Maximum zone-centre phonon frequency without LO shift, elastic constant C33, density and volume per atom of crystals that contain bismuth

Each of the 13 crystals that contain bismuth in this table has its maximum zone-centre phonon frequency without LO shift, elastic constant C33, density and volume per atom from a PET-OMat-S calculation run in UPET.

| crystal | max. phonon at Γ, no LO shift (cm⁻¹) | C33 (GPa) | density (g/cm³) | volume per atom (Å³) |
|---|---|---|---|---|
| Al2RuBiO6 (R3) | 656.4 | 239.8 | 7.1 | 10.771 |
| Li2NbBiO6 (R-3) | 724.9 | 196.0 | 5.8 | 11.731 |
| Ni2BiBr (P-4m2) | 220.0 | 133.3 | 7.7 | 21.992 |
| Y2CoAgBi2 (R3m) | 178.9 | 117.6 | 8.5 | 24.793 |
| Cu2AuBi3 (P-3m1) | 195.0 | 111.3 | 11.2 | 23.399 |
| ZrInCuBi (P4/nmm) | 173.4 | 108.2 | 9.3 | 21.287 |
| Ga2In2BiAs3 (P3m1) | 219.7 | 86.6 | 5.7 | 29.020 |
| AlGa2Bi3 (P6_3mc) | 265.8 | 74.9 | 6.5 | 33.839 |
| InNi2BiSb2 (R3m) | 171.7 | 70.6 | 8.6 | 22.147 |
| InCu2BiSb2 (R3m) | 154.3 | 68.3 | 7.9 | 24.240 |
| CuBiTe2 (R3m) | 170.5 | 61.4 | 6.6 | 33.393 |
| Bi2SbCl (R-3m) | 130.9 | 52.9 | 8.1 | 29.508 |
| Cd2BiCl (R-3m) | 92.0 | 46.0 | 6.6 | 29.423 |

Of all the crystals listed, Al2RuBiO6 has the highest elastic constant C33 (239.8 GPa) and Cd2BiCl the lowest elastic constant C33 (46.0 GPa). A higher elastic constant C33 generally goes with a higher maximum zone-centre phonon frequency without LO shift here, although individual crystals may not follow it. One pair that goes against it is Y2CoAgBi2 and AlGa2Bi3. Although Y2CoAgBi2 has the higher elastic constant C33, 117.6 GPa compared with 74.9 GPa, its maximum zone-centre phonon frequency without LO shift of 178.9 cm⁻¹ is lower than the 265.8 cm⁻¹ of AlGa2Bi3.